With r2SCAN+D3(BJ) in the unnamed plane-wave code, the formation energy, refractive index and static permittivity were calculated for 10 crystals of three elements. The results are listed in the table.

| crystal | formation energy (eV/atom) | long-wavelength refractive index | static relative permittivity |
|---|---|---|---|
| HfSiO4 (I4_1/amd) | −3.49 | 1.9 | 11.5 |
| LiTaO2 (P6_3/mmc) | −2.63 | 2.7 | 13.5 |
| AlSbO3 (R3m) | −2.28 | 2.2 | 16.4 |
| AlAgO2 (R-3m) | −2.21 | 2.3 | 10.0 |
| HfSiSe4 (I4_1/amd) | −0.85 | 3.1 | 16.4 |
| PtSnS4 (P3m1) | −0.55 | 3.0 | 12.7 |
| CuBS2 (I-42d) | −0.52 | 2.8 | 9.0 |
| Si3CN4 (Pm) | −0.51 | 2.3 | 8.5 |
| GaBP2 (Cm) | −0.37 | 3.1 | 10.6 |
| SiCN2 (Pmn2_1) | −0.11 | 2.3 | 7.8 |

Of all entries, the formation energy of SiCN2 is highest (−0.11 eV/atom). That of HfSiO4 is lowest (−3.49 eV/atom). Crystals with a higher static permittivity mostly have a lower formation energy. This is a tendency, not a strict rule.

Against this tendency, the formation energy of HfSiSe4 (−0.85 eV/atom) is higher than that of HfSiO4 (−3.49 eV/atom), although HfSiSe4 has a higher static permittivity (16.4 against 11.5). The crystals that contain oxygen number 4. A mean formation energy of −2.65 eV/atom is found for them, against −0.48 eV/atom for the rest.